This table holds 9 crystals of space group P3m1. Each row gives the density of states near the Fermi level and density, calculated with r2SCAN in GPAW 26.7.0.

\begin{tabular}{lrr}
\hline
crystal & DOS within 0.2 eV of the Fermi level (states/eV per atom) & density (g/cm³) \\
\hline
Au3PdSn & 0.4 & 13.658 \\
AlW & 0.6 & 11.137 \\
HfMo2CN2 & 0.5 & 10.533 \\
Y2MgAu2Sn & 0.6 & 8.351 \\
Ge2C & 0.1 & 5.741 \\
Ga3AsPN & 0.1 & 5.006 \\
AlGaAsN & 0.1 & 4.742 \\
B3AsN2 & 0.1 & 4.502 \\
Si5Pb & 0.1 & 4.191 \\
\hline
\end{tabular}

Crystals with a higher density mostly have a higher density of states near the Fermi level as well. An exception is Au3PdSn against Y2MgAu2Sn: Au3PdSn has the higher density of the two (13.658 g/cm³ against 8.351 g/cm³), yet its density of states near the Fermi level of 0.4 states/eV per atom is lower than that of Y2MgAu2Sn (0.6 states/eV per atom). The density ranges from 4.191 g/cm³ for Si5Pb to 13.658 g/cm³ for Au3PdSn.